For 6 crystals that contain caesium, I ran SevenNet-0+D3(BJ) calculations in SevenNet and collected the elastic constant C12, longitudinal speed of sound and transverse speed of sound in the table below.

| crystal | structure | C12 (GPa) | longitudinal speed of sound (km/s) | transverse speed of sound (km/s) |
|---|---|---|---|---|
| CsSnI3 | cubic perovskite | 5.1 | 2.386 | 1.3 |
| CsSrI3 | cubic perovskite | 4.6 | 2.296 | 1.1 |
| Cs2CdTe2O6 | R-3m | 34.0 | 3.426 | 1.7 |
| CsRbS | P4/nmm | 13.8 | 2.533 | 1.2 |
| Cs2CdS2O6 | R-3m | 36.6 | 2.986 | 1.3 |
| CsPbI3 | cubic perovskite | 5.8 | 2.251 | 1.1 |

- Cs2CdS2O6 has the highest elastic constant C12 in the table at 36.6 GPa, and CsSrI3 the lowest elastic constant C12 at 4.6 GPa.
- There is a tendency for the longitudinal speed of sound to be higher where the elastic constant C12 is higher.
- Cs2CdS2O6 has a higher elastic constant C12 than Cs2CdTe2O6 (36.6 GPa vs. 34.0 GPa), yet the longitudinal speed of sound of Cs2CdS2O6 is lower: 2.986 km/s vs. 3.426 km/s.
- Of these crystals, 3 contain iodine. Their mean elastic constant C12 is 5.2 GPa, while the others have a mean of 28.1 GPa.